Formation energy, Debye temperature, bulk modulus and Poisson's ratio for a set of crystals of space group P6_3/mmc

With MACE-MPA-0 in MACE, the formation energy, Debye temperature, bulk modulus and Poisson's ratio were calculated for 17 crystals of space group P6_3/mmc. The table collects the results.

```
crystal  formation energy (eV/atom)  elastic Debye temperature (K)  bulk modulus (GPa)  Poisson's ratio
LiGaC                         0.235                            339                  76             0.37
La2MgPb                      -0.166                            143                  38             0.35
GaInS3                       -0.506                            304                  79             0.34
ThHfPd6                      -0.870                            287                 165             0.33
Mn2W                         -0.145                            379                 227             0.32
TaMoN2                       -0.686                            570                 423             0.32
Ta3CrC2                      -0.346                            386                 233             0.32
ZrInNi2                      -0.415                            350                 136             0.31
LaLuO3                       -3.705                            355                 125             0.31
Ti2InB                       -0.400                            411                 126             0.31
GdTlHg                       -0.322                            150                  47             0.30
Ti2AlB                       -0.393                            502                 112             0.30
NdAlAu                       -0.705                            225                  71             0.30
Ti2In                        -0.136                            380                 116             0.29
CsTaCl3                      -1.302                            149                  18             0.28
LaTiPb                       -0.101                            207                  52             0.27
VB2                          -0.600                           1038                 313             0.24
```

At the top end of the bulk modulus range stands TaMoN2 with 423 GPa. The bottom end is CsTaCl3 with 18 GPa. Sorting by bulk modulus brings out a trend: the Debye temperature is mostly higher where the bulk modulus is higher, even if not in every case. Not every pair follows this. ThHfPd6 has a higher bulk modulus than Ti2AlB, 165 GPa against 112 GPa, yet its Debye temperature is lower: 287 K against 502 K. Mn2W and Ti2InB form a further exception. The bulk modulus of Mn2W, 227 GPa, is higher than the 126 GPa of Ti2InB, whereas the Debye temperature of Mn2W, 379 K, is lower than the 411 K of Ti2InB. Averaged over the 3 crystals that contain tantalum, the bulk modulus is 225 GPa, against 120 GPa for the rest.